Listed below are 9 crystals that contain hafnium together with their minimum direct gaps, as calculated in GPAW at the PBE0@PBE level. Before these calculations, the structures were relaxed using PBEsol, which is not the method used for the values here. The column of mean atomic masses needs no calculation, since it comes straight from the formula.

| crystal | minimum direct gap (eV) | mean atomic mass (u) |
|---|---|---|
| Sr3ZrHf2O9 (P4/mmm) | 6.422 | 57.00 |
| SrHfO3 (Pnma) | 6.813 | 62.82 |
| LiHf2InO6 (Pmm2) | 4.600 | 57.47 |
| HfSiO4 (F-43m) | 7.163 | 45.10 |
| Hf3Ge3N8 (Pm) | 3.662 | 61.82 |
| ZrHf3O8 (P1) | 7.127 | 62.89 |
| HfSi2SnO8 (P3m1) | 5.567 | 40.11 |
| HfMoO5 (Pmn2_1) | 3.170 | 50.63 |
| MgHfO3 (Cmce) | 5.920 | 50.16 |

The minimum direct gap and the mean atomic mass show no obvious connection across these crystals.